I ran PET-OMat-S calculations in UPET 0.3.1 for 10 crystals of space group P4/mmm, and the table gives the resulting mean nearest-neighbour distance and density. The mean atomic mass is not a result of the calculations. It follows directly from the formula.

<table>
<tr><th>crystal</th><th>mean nearest-neighbour distance (Å)</th><th>mean atomic mass (u)</th><th>density (g/cm³)</th></tr>
<tr><td>VPt</td><td>2.700</td><td>123.0</td><td>14.33</td></tr>
<tr><td>Co2AuSn</td><td>2.701</td><td>108.4</td><td>12.25</td></tr>
<tr><td>KLaHf2Se6</td><td>2.799</td><td>100.9</td><td>5.95</td></tr>
<tr><td>NbAlRu6</td><td>2.691</td><td>90.8</td><td>10.46</td></tr>
<tr><td>Na2IBr</td><td>3.150</td><td>63.2</td><td>3.33</td></tr>
<tr><td>LiAg</td><td>2.755</td><td>57.4</td><td>5.92</td></tr>
<tr><td>ZnCdO2</td><td>2.291</td><td>52.4</td><td>7.17</td></tr>
<tr><td>La2VCrO6</td><td>2.127</td><td>47.7</td><td>6.46</td></tr>
<tr><td>SrLaFe2O5</td><td>2.146</td><td>46.5</td><td>5.66</td></tr>
<tr><td>Mg4As2S</td><td>2.640</td><td>39.9</td><td>2.98</td></tr>
</table>

At the upper end of the density values is VPt with 14.33 g/cm³. At the lower end is Mg4As2S with 2.98 g/cm³. On the whole, the mean atomic mass follows the density: where the density is higher, the mean atomic mass is usually higher too. This does not hold for La2VCrO6 and Na2IBr. Although the density of La2VCrO6 is higher (6.46 g/cm³ compared with 3.33 g/cm³), its mean atomic mass is lower (47.7 u compared with 63.2 u). Since density is the mean atomic mass divided by the volume per atom, Na2IBr can be less dense than La2VCrO6 while having heavier atoms. This is the case here because each atom of Na2IBr occupies more volume, 31.5 Å³ compared with 12.2 Å³. Although the density is almost identical for KLaHf2Se6 (5.95 g/cm³) and LiAg (5.92 g/cm³), the mean atomic mass differs markedly: 100.9 u against 57.4 u.